The table below lists the substitution energy and maximum gap near the Fermi level of 9 gallium-doped crystals, all calculated with r2SCAN in VASP.

```
crystal    crystal structure                      defect  substitution energy (eV)  max. gap near the Fermi level (eV)
SiGeO4                  Cmmm  Ga-doped, cell of 48 atoms                      4.36                                3.90
Al2SiO5                 Pnnm  Ga-doped, cell of 32 atoms                      3.26                                5.40
Mg3ZnO4                 P2/m  Ga-doped, cell of 32 atoms                      1.86                                3.04
Si13Ge3                   Cm  Ga-doped, cell of 32 atoms                      0.51                                0.47
CaZn2O3                 P3m1  Ga-doped, cell of 24 atoms                     −0.04                                1.45
BeCdSn2P4                I-4  Ga-doped, cell of 32 atoms                     −0.05                                1.20
ZnSnAs2                I-42d  Ga-doped, cell of 32 atoms                     −0.07                                0.41
In2O3                   R-3c  Ga-doped, cell of 30 atoms                     −0.24                                1.86
Ag2GeS3               Cmc2_1  Ga-doped, cell of 36 atoms                     −0.50                                0.93
```

Most crystals with a higher substitution energy also show a larger maximum gap near the Fermi level, but this holds as a tendency rather than a rule. Compare Ga-doped Si13Ge3 with Ga-doped In2O3. Although Ga-doped Si13Ge3 has a higher substitution energy (0.51 eV versus −0.24 eV), its maximum gap near the Fermi level is smaller (0.47 eV versus 1.86 eV). In the substitution energy column the two ends are Ga-doped SiGeO4 and Ga-doped Ag2GeS3: Ga-doped SiGeO4 has the highest substitution energy with 4.36 eV, and Ga-doped Ag2GeS3 the lowest substitution energy with −0.50 eV. Of the crystals in the table, 3 contain silicon. Their mean substitution energy is 2.71 eV, while the others have a mean of 0.16 eV. The defects are neutral, and their energies refer to atoms exchanged with the pure elements.